Computed values for films that contain niobium: density of states near the Fermi level, mean nearest-neighbour distance and work function

What follows is a table of 9 films that contain niobium. The density of states near the Fermi level, mean nearest-neighbour distance and work function given for each were calculated in GPAW 26.7.0 with PBEsol.

| crystal | crystal structure | film | DOS within 0.2 eV of the Fermi level (states/eV per atom) | mean nearest-neighbour distance (Å) | work function (eV) |
|---|---|---|---|---|---|
| TaNbN(11-20) | P3m1 | 4.6 Å | 0.769 | 2.06 | 3.603 |
| TaNb2C3(010) | Immm | 4.4 Å | 0.385 | 2.13 | 3.445 |
| HfTaNbC3(010) | Imm2 | 4.5 Å | 0.389 | 2.16 | 3.298 |
| TiNbSi2Ge2(100) | C2 | 4.3 Å | 0.516 | 2.54 | 4.409 |
| Nb2MoSi6(001) | C222 | 13.1 Å | 0.586 | 2.54 | 3.951 |
| NbSi2(0001) | P6_222 | 13.1 Å | 0.654 | 2.57 | 4.093 |
| NbGa3(100) | I4/mmm | 3.8 Å | 0.904 | 2.59 | 4.023 |
| Ta2NbGe6(001) | C222 | 13.5 Å | 0.647 | 2.61 | 4.412 |
| Nb3Sn(111) | – | 7 Å, Sn at the surface | 1.301 | 2.86 | 4.652 |

The largest mean nearest-neighbour distance in the table belongs to Nb3Sn(111) (2.86 Å), the smallest to TaNbN(11-20) (2.06 Å). Crystals with a larger work function tend to have a larger mean nearest-neighbour distance as well, though the rule is not without exceptions. Compare TaNbN(11-20) with HfTaNbC3(010). The work function is 3.603 eV for TaNbN(11-20) and 3.298 eV for HfTaNbC3(010), so that of TaNbN(11-20) is larger. Even so, the mean nearest-neighbour distance of TaNbN(11-20), 2.06 Å, is smaller than that of HfTaNbC3(010), 2.16 Å. The comparison of TiNbSi2Ge2(100) with NbGa3(100) likewise runs against the trend. The work function of TiNbSi2Ge2(100) is larger (4.409 eV versus 4.023 eV), but its mean nearest-neighbour distance of 2.54 Å is smaller than the 2.59 Å of NbGa3(100).